We take 9 point defects in crystals that contain nitrogen and compare their defect formation energy and maximum shift of a host atom, calculated with PET-OMat-S using UPET.

| crystal | crystal structure | defect | defect formation energy (eV) | max. shift of a host atom (Å) |
|---|---|---|---|---|
| HfSi5N8 | I-4 | Si vacancy (site 1 of 2), cell of 27 atoms | 7.736 | 0.96 |
| Y6AlInN8 | C2/m | Li interstitial, cell of 33 atoms | 2.517 | 0.26 |
| Si2N2O | Cmc2_1 | Si vacancy, cell of 29 atoms | 12.726 | 0.25 |
| AlB5N6 | R3 | N vacancy (site 1 of 4), cell of 47 atoms | 5.413 | 0.13 |
| ZrTi3C3N | R3m | Ti vacancy (site 3 of 3), cell of 31 atoms | 6.505 | 0.10 |
| Ti4CN3 | R-3m | C vacancy, cell of 31 atoms | 1.035 | 0.08 |
| AlGaIn2N4 | P3m1 | Al-on-Ga antisite (site 1 of 2), cell of 48 atoms | −1.710 | 0.06 |
| Al2Ga2InN5 | R3m | N vacancy (next to 4 Al), cell of 29 atoms | 4.410 | 0.06 |
| Ti3TaN4 | P-3m1 | Ta-on-Ti antisite (site 1 of 2), cell of 32 atoms | 0.653 | 0.05 |

The highest defect formation energy belongs to the Si vacancy in Si2N2O, at 12.726 eV, and the lowest defect formation energy to the Al-on-Ga antisite in AlGaIn2N4, at −1.710 eV. Crystals with a larger maximum shift of a host atom tend to have a higher defect formation energy as well, though not in every case.

The trend fails for the Li interstitial in Y6AlInN8 and the Ti vacancy in ZrTi3C3N. The Li interstitial in Y6AlInN8 leads in maximum shift of a host atom, 0.26 Å to 0.10 Å, and yet its defect formation energy of 2.517 eV is lower than the 6.505 eV of the Ti vacancy in ZrTi3C3N. Split the table: the 3 crystals that contain indium average 1.739 eV in defect formation energy, the remaining ones 5.678 eV.